For 19 crystals that contain rubidium, the Young's modulus, elastic constant C12 and Poisson's ratio given here come from PET-OMAD-S calculations run in UPET.

```
crystal            structure  Young's modulus (GPa)  C12 (GPa)  Poisson's ratio
RbHgBr3     cubic perovskite                     24      18.73            0.351
Rb2PdC2                P-3m1                     38      17.73            0.317
RbN3                  P4/mmm                     13      10.36            0.390
RbAuTe              P6_3/mmc                     41      42.44            0.278
RbBrO3                   R3m                     30      12.77            0.236
Rb2InAgBr6             Fm-3m                     28      17.14            0.331
RbLaSe2                 R-3m                     44      23.17            0.283
Rb2NbBiO6              Fm-3m                    227      56.56            0.224
RbZn4As3              P4/mmm                     46      17.56            0.291
Rb2NbSbO6              Fm-3m                    273      78.54            0.227
RbInSe2                 R-3m                     46      30.90            0.302
RbBr               CsCl type                     24       7.16            0.261
RbBi2            cubic Laves                     33      22.59            0.321
RbLaS2                  R-3m                     46      25.63            0.267
Rb2SeBr6               Fm-3m                     18       9.31            0.266
RbO2                  I4/mmm                     20      31.68            0.382
RbLaO2                  R-3m                    147      50.62            0.224
RbW2O6                 Fm-3m                    335      74.87            0.248
Rb3As               P6_3/mmc                     13      10.62            0.302
```

The elastic constant C12 of Rb2NbSbO6, 78.54 GPa, is the highest elastic constant C12 listed, while that of RbBr, 7.16 GPa, is the lowest elastic constant C12. In general, the Young's modulus is higher where the elastic constant C12 is higher. RbO2 and RbZn4As3 go against this tendency: RbO2 has the higher elastic constant C12 (31.68 GPa against 17.56 GPa), yet its Young's modulus is lower (20 GPa against 46 GPa).